Table of minimum direct gaps for crystals of three elements

This table gives the minimum direct gaps of 17 crystals of three elements as calculated with WC in GPAW. All calculations start from structures that were relaxed earlier with r2SCAN. No calculation enters the mean atomic mass, which follows from the composition given by each formula.

<table>
<tr><th>crystal</th><th>structure</th><th>minimum direct gap (eV)</th><th>mean atomic mass (u)</th></tr>
<tr><td>ZrTiO4</td><td>Pmc2_1</td><td>3.09</td><td>33.8</td></tr>
<tr><td>Al2InAs3</td><td>Imm2</td><td>0.98</td><td>65.6</td></tr>
<tr><td>TaNO</td><td>P2_1/c</td><td>2.11</td><td>70.3</td></tr>
<tr><td>RbCdBr3</td><td>P6_3/mmc</td><td>2.68</td><td>87.5</td></tr>
<tr><td>SiGe5N8</td><td>Pm</td><td>2.48</td><td>35.9</td></tr>
<tr><td>Ti2N2O</td><td>Cc</td><td>1.39</td><td>27.9</td></tr>
<tr><td>NaAgSe</td><td>I4/mmm</td><td>2.00</td><td>69.9</td></tr>
<tr><td>TaGaPt</td><td>half-Heusler</td><td>1.00</td><td>148.6</td></tr>
<tr><td>LuVO4</td><td>I4_1/amd</td><td>2.88</td><td>48.3</td></tr>
<tr><td>TaNbO5</td><td>Pm</td><td>2.41</td><td>50.6</td></tr>
<tr><td>Al2InSb3</td><td>Imm2</td><td>0.69</td><td>89.0</td></tr>
<tr><td>BaMoSe4</td><td>I4_1/a</td><td>0.65</td><td>91.5</td></tr>
<tr><td>Pb2SeS</td><td>P4/nmm</td><td>0.31</td><td>131.4</td></tr>
<tr><td>TaNbO5</td><td>Pmc2_1</td><td>2.72</td><td>50.6</td></tr>
<tr><td>SrZn2O3</td><td>Cmmm</td><td>1.30</td><td>44.4</td></tr>
<tr><td>Si5GeN8</td><td>Cc</td><td>4.30</td><td>23.2</td></tr>
<tr><td>GaHO2</td><td>Pmn2_1</td><td>3.33</td><td>25.7</td></tr>
</table>

Of all crystals in the table, Si5GeN8 has the largest minimum direct gap, at 4.30 eV, and Pb2SeS the smallest, at 0.31 eV. In most pairs of crystals, the one with the higher mean atomic mass has the smaller minimum direct gap. Compare RbCdBr3 with SrZn2O3: although RbCdBr3 has the higher mean atomic mass, 87.5 u as opposed to 44.4 u, its minimum direct gap (2.68 eV) is larger than that of SrZn2O3 (1.30 eV). RbCdBr3 and Al2InSb3 sit almost level in mean atomic mass (87.5 u and 89.0 u), while their minimum direct gap values, 2.68 eV and 0.69 eV, are well apart. The 3 crystals that contain selenium have a mean minimum direct gap of 0.99 eV, the others one of 2.24 eV.